Here you find 13 films that contain manganese, each with its maximum atomic spin moment, work function, density of states near the Fermi level and surface energy. These numbers come from PBE calculations run in GPAW.

```
crystal         crystal structure    film  max. spin moment of an atom (μB)  work function (eV)  DOS within 0.2 eV of the Fermi level (states/eV per atom)  surface energy (J/m²)
Mn3Ge(0001)              P6_3/mmc   8.3 Å                               2.4               4.567                                                       1.20                    1.9
Mn3Si(110)                  Fm-3m   6.0 Å                               2.0               4.654                                                       1.16                    2.7
Mn3Zn2Al(110)              P4/mmm   3.9 Å                               3.7               4.268                                                       0.90                    1.7
MnGe(001)                   P2_13   7.1 Å                               3.0               4.348                                                       0.71                    1.3
MnCrTe2(11-20)              P-3m1   6.3 Å                               3.8               4.306                                                       0.69                    0.5
MnZn2Cu(110)               P4/mmm   3.8 Å                               3.6               4.180                                                       0.68                    1.3
Mn2SiGe(001)                 P2_1   4.6 Å                               2.8               4.372                                                       0.65                    1.5
MnFeGe2(001)                 P2_1  14.1 Å                               2.4               4.428                                                       0.64                    1.4
MnSi(001)                   P2_13   4.5 Å                               2.8               4.398                                                       0.63                    2.0
MnGaNi2(100)               I4/mmm   3.8 Å                               3.8               4.269                                                       0.60                    1.7
MnO(110)                rock salt   6.3 Å                               4.3               3.464                                                       0.57                    1.1
LiMnS2(11-20)                R-3m   3.5 Å                               3.5               4.827                                                       0.27                    0.3
MnFeB8(110)                  P2/m   5.0 Å                               0.6               5.064                                                       0.21                    1.7
```

Crystals with a larger work function mostly have a smaller maximum atomic spin moment. LiMnS2(11-20) and MnFeGe2(001) go against this tendency. With a work function of 4.827 eV, LiMnS2(11-20) is above MnFeGe2(001) (4.428 eV), while the maximum atomic spin moment of LiMnS2(11-20), 3.5 μB, is larger than that of MnFeGe2(001), 2.4 μB. Likewise, MnCrTe2(11-20) does not follow the tendency when set beside MnZn2Cu(110). Its work function (4.306 eV) is larger than that of MnZn2Cu(110) (4.180 eV), while its maximum atomic spin moment (3.8 μB) is larger than that of MnZn2Cu(110) (3.6 μB). Looking at the maximum atomic spin moment column, the values range from 0.6 μB for MnFeB8(110) up to 4.3 μB for MnO(110).